Table of band gap, volume per atom and density for crystals that contain oxygen

This table holds the band gap, volume per atom and density that I calculated for 10 crystals that contain oxygen. The calculations were done with WC in GPAW.

| crystal | structure | band gap (eV) | volume per atom (Å³) | density (g/cm³) |
|---|---|---|---|---|
| ZrTiO4 | I-4m2 | 2.26 | 12.731 | 4.41 |
| ZnAlGaO4 | Imma | 3.07 | 10.035 | 5.34 |
| CuO | P4_2/mmc | 0.00 | 10.812 | 6.11 |
| W3MoO12 | I4mm | 0.34 | 13.923 | 6.26 |
| La2SeO2 | P-3m1 | 2.35 | 20.202 | 6.39 |
| PbAs2O6 | P-31m | 2.10 | 12.807 | 6.53 |
| Ba2TaSnO6 | Fm-3m | 0.00 | 14.853 | 7.49 |
| Ba2CoWO6 | Fm-3m | 0.00 | 13.008 | 7.83 |
| BaTaNO2 | P4mm | 0.92 | 14.005 | 8.64 |
| PbO | CsCl type | 0.00 | 15.738 | 11.78 |

Of all the crystals, PbO has the highest density, at 11.78 g/cm³, and ZrTiO4 has the lowest, at 4.41 g/cm³. The volume per atom and the density tend to rise together: a larger volume per atom usually comes with a higher density.

This does not hold for La2SeO2 and Ba2CoWO6. Although La2SeO2 has the larger volume per atom (20.202 Å³ against 13.008 Å³), its density of 6.39 g/cm³ is lower than that of Ba2CoWO6, 7.83 g/cm³. To get the density in g/cm³, I take the mean atomic mass in u, divide it by the volume per atom in Å³ and multiply by 1.6605.